## Poisson's ratio and density for a set of crystals of space group Pm that contain oxygen

Here are the Poisson's ratio and density I calculated for 10 crystals of space group Pm that contain oxygen, using SevenNet-l3i5 as implemented in SevenNet.

| crystal | Poisson's ratio | density (g/cm³) |
|---|---|---|
| Mg2Sc2AlGaO8 | 0.3126 | 3.8 |
| TiTaNb2O8 | 0.3303 | 6.3 |
| Sr2CaMgC4O12 | 0.3376 | 3.3 |
| LaLuY2O6 | 0.3596 | 6.8 |
| ZnGa2In2CuO8 | 0.3606 | 6.1 |
| Mg2Zn5CdO8 | 0.3646 | 5.0 |
| MgZn2CdO4 | 0.3715 | 5.1 |
| MgZn5Cd2O8 | 0.3763 | 5.4 |
| MgZnCdCuO4 | 0.3854 | 5.1 |
| ZnCdCu2O4 | 0.4305 | 5.8 |

In this set of crystals, knowing the Poisson's ratio tells you little about the density. LaLuY2O6 comes out with the highest density in the table (6.8 g/cm³), and Sr2CaMgC4O12 with the lowest density (3.3 g/cm³). The 6 crystals that contain magnesium have a mean density of 4.6 g/cm³, while the others average 6.2 g/cm³.